Each row gives change in volume per atom and distance to the site's neighbours for one of 12 lead-doped crystals. The numbers were calculated with PBEsol, using VASP 6.6.1.

```
crystal      crystal structure                                                                 defect  change in volume (%)  mean distance to neighbours (Å)
Ba5Ga5Sn                 P-6m2                                             Pb-doped, cell of 44 atoms                 0.116                           3.4857
Ba4Bi3                   I-43d                                             Pb-doped, cell of 28 atoms                 0.120                           3.7302
In2CdSnAs4               I-42m                                             Pb-doped, cell of 32 atoms                 0.671                           2.7027
RuSb2                     Pnnm                                             Pb-doped, cell of 24 atoms                 0.818                           2.9188
Al5InSb3As3               P3m1                                             Pb-doped, cell of 48 atoms                 0.988                           2.7576
AlSb                    Cmc2_1  Pb-doped, +0.5% biaxial strain in the (11-20) plane, cell of 32 atoms                 1.125                           2.9416
GaInSbAs                   R3m                                             Pb-doped, cell of 28 atoms                 1.426                           2.8133
GaP                   wurtzite                                             Pb-doped, cell of 36 atoms                 2.357                           2.6308
InCuO2                P6_3/mmc                                             Pb-doped, cell of 32 atoms                 2.438                           2.3328
BaCuSi2P3               P2_1/m                                             Pb-doped, cell of 28 atoms                 3.722                           2.6275
AlB2                    P6/mmm                                             Pb-doped, cell of 54 atoms                 3.914                           2.5593
Al3S4                    Fd-3m                                             Pb-doped, cell of 28 atoms                 4.724                           2.7687
```

On the whole, the change in volume per atom is smaller in crystals whose distance to the site's neighbours is larger. Compare Pb-doped AlSb (distance to the site's neighbours 2.9416 Å, change in volume per atom 1.125 %) with Pb-doped In2CdSnAs4 (distance to the site's neighbours 2.7027 Å, change in volume per atom 0.671 %). Here the crystal with the larger distance to the site's neighbours has the larger change in volume per atom.

The comparison of Pb-doped Al3S4 with Pb-doped GaP gives one more exception. Here Pb-doped Al3S4 has the larger distance to the site's neighbours of the two, at 2.7687 Å compared with 2.6308 Å. But Pb-doped Al3S4 has a larger change in volume per atom, at 4.724 % compared with 2.357 % for Pb-doped GaP. Compare Pb-doped Al5InSb3As3 and Pb-doped Al3S4. The distance to the site's neighbours is almost equal (2.7576 Å and 2.7687 Å). The change in volume per atom is clearly different (0.988 % and 4.724 %).